For 15 sheets that contain iodine, the minimum direct gap and electron affinity were calculated with HSE06@PBE using GPAW, and the results are given below. All calculations use crystal structures relaxed previously with PBE+D3(BJ).

```
crystal            form  minimum direct gap (eV)  electron affinity (eV)
BiI3           3 layers                      3.1                     3.7
MgZnI4     single layer                      3.3                     3.8
MgHgI4         2 layers                      2.7                     4.0
BiSbSe2I2  single layer                      2.2                     4.3
SbAsI6         2 layers                      2.7                     3.7
LaIO           2 layers                      5.2                     1.9
BiSbS2I2       2 layers                      2.3                     4.4
InAgI4         3 layers                      1.6                     4.9
BiSbI6         2 layers                      2.9                     3.7
SnPbI4         3 layers                      2.6                     3.6
BiIO           3 layers                      2.7                     4.5
YBiI6      single layer                      4.0                     3.1
SrPbI2Br2      2 layers                      3.8                     3.6
CdGeI4     single layer                      3.2                     3.6
LiAuI4         2 layers                      1.3                     5.3
```

Crystals with a larger electron affinity mostly have a smaller minimum direct gap. The tendency does not hold for MgZnI4 and SnPbI4. Although the electron affinity of MgZnI4, 3.8 eV, is larger than that of SnPbI4, 3.6 eV, its minimum direct gap of 3.3 eV is larger than the 2.6 eV of SnPbI4.